# Comparing sheets that contain nitrogen by band gap and mean nearest-neighbour distance

For 7 sheets that contain nitrogen, we calculated the band gap and mean nearest-neighbour distance with PBEsol, using ABINIT, and gathered the results in the table.

| crystal | band gap (eV) | mean nearest-neighbour distance (Å) |
|---|---|---|
| Ga3Sb2N | 0.00 | 2.080 |
| Al4P3N | 1.22 | 2.025 |
| Ga3As2N | 0.24 | 2.007 |
| Ga3P2N | 1.20 | 1.976 |
| Al2PN | 0.86 | 1.921 |
| Al4PN3 | 1.62 | 1.867 |
| AlN | 2.97 | 1.799 |

Ga3Sb2N has the largest mean nearest-neighbour distance in the table, at 2.080 Å, and AlN the smallest, at 1.799 Å. There is a clear tendency here for a larger mean nearest-neighbour distance to come with a smaller band gap. Not every crystal fits. Al4P3N has a mean nearest-neighbour distance of 2.025 Å and Al2PN one of 1.921 Å, so the mean nearest-neighbour distance of Al4P3N is larger. Yet the band gap of Al4P3N is larger: 1.22 eV against 0.86 eV.